**Computed values of maximum atomic spin moment, volume per atom and density for crystals that contain platinum**

Calculations with rev-vdW-DF2 in VASP 6.6.1 yield the maximum atomic spin moment, volume per atom and density of 9 crystals that contain platinum, which the table collects.

| crystal | max. spin moment of an atom (μB) | volume per atom (Å³) | density (g/cm³) |
|---|---|---|---|
| VPtTe2S2 (P2/m) | 1.40 | 22.31 | 7.0 |
| MnPtAs (P4_2/mmc) | 3.91 | 18.12 | 9.9 |
| MnPtGe (P4_2/mmc) | 3.74 | 17.57 | 10.2 |
| PtReSnS6 (P3m1) | 0.80 | 19.76 | 6.5 |
| VPtSe4 (P-3m1) | 1.38 | 20.77 | 7.5 |
| CrPtSe4 (P2/m) | 2.67 | 20.40 | 7.6 |
| CrPtS4 (P2/m) | 2.50 | 17.47 | 5.9 |
| V2PtSnSe8 (P3m1) | 1.32 | 22.08 | 6.6 |
| Ni4Cu5Pt (P4/mmm) | 0.26 | 11.66 | 10.6 |

Of the crystals in the table, MnPtAs has the largest maximum atomic spin moment, 3.91 μB, and Ni4Cu5Pt the smallest maximum atomic spin moment, 0.26 μB. In this table, the maximum atomic spin moment and the density are not related in any clear way.